Below, the table shows the distance to the site's neighbours, maximum gap near the Fermi level and change in volume per atom of 10 point defects in crystals that contain sulfur, as we calculate them with r2SCAN in VASP 6.6.1.

```
crystal    crystal structure                                              defect  mean distance to neighbours (Å)  max. gap near the Fermi level (eV)  change in volume (%)
PtS                 P4_2/mmc  12.5% As, −0.75% biaxial strain in the (001) plane                           2.3568                                 0.3                   1.6
HfSnS4                  Imma                          Al-doped, cell of 24 atoms                           2.4453                                 0.7                  -2.4
Ag3SBr                    R3                                              25% Se                           2.7637                                 0.9                  -0.9
Cd6Se5S                   Cm                                              20% Cl                           2.7667                                 1.0                   2.6
Cd5HgS6                   Pm                          Al-doped, cell of 24 atoms                           2.2932                                 1.2                  -0.8
Ag3PS4                Pmn2_1                          Te-doped, cell of 32 atoms                           2.4493                                 1.2                   1.7
SnS2                I4_1/amd                          Ca-doped, cell of 24 atoms                           2.8242                                 1.3                   4.2
NbTl3S4                I-43m                                            16.7% Hg                           2.9571                                 1.4                  -2.9
Al2GaInS6                 R3                          Hg-doped, cell of 30 atoms                           2.7057                                 1.6                   2.9
Zn3Al2S6                  R3                                             4.17% P                           2.3349                                 3.1                   0.2
```

In this table, the change in volume per atom and the maximum gap near the Fermi level show no clear relation. The change in volume per atom ranges from -2.9 % for NbTl3S4 with 16.7% Hg up to 4.2 % for Ca-doped SnS2.